Using PBE+U in VASP, we calculated the formation energy, band gap on the k-point mesh and maximum atomic spin moment of 13 crystals that contain oxygen, and the results are listed below. A gap below 0.1 eV counts as zero.

| crystal | structure | formation energy (eV/atom) | gap on the k-point mesh (eV) | max. spin moment of an atom (μB) |
|---|---|---|---|---|
| Na2Fe3PdO6 | R-3m | -1.429 | 0.9 | 3.7 |
| K2Zn2Co4O7 | P4_2/mnm | -1.459 | 1.2 | 2.6 |
| CdFe4NiO8 | R3m | -1.582 | 2.0 | 4.3 |
| K4Mn3O6 | P-1 | -1.804 | 0.2 | 3.7 |
| Cs2V2Bi2O7 | Imm2 | -1.938 | 1.0 | 1.9 |
| Na2MnSnO4 | Pmn2_1 | -1.960 | 1.1 | 4.6 |
| LiVCuO4 | Imma | -1.964 | 0.4 | 0.6 |
| Sr2In2NiO6 | Cmce | -2.123 | 0.0 | 1.7 |
| VCr2GaO6 | C2 | -2.359 | 2.1 | 3.0 |
| SrV2MnO7 | P2_1 | -2.449 | 0.6 | 3.9 |
| SrV4O8 | C2/m | -2.635 | 0.9 | 1.9 |
| Ca4ZrCr3O12 | Cmmm | -2.793 | 0.0 | 2.1 |
| GdTi2AgO6 | Pmc2_1 | -3.133 | 2.2 | 6.8 |

No clear pattern connects band gap on the k-point mesh with formation energy across the table. Of all entries, Na2Fe3PdO6 has the highest formation energy at -1.429 eV/atom, and GdTi2AgO6 has the lowest formation energy at -3.133 eV/atom.

Keep in mind that a calculation like this cannot show whether each crystal can be made. Some are known only on paper.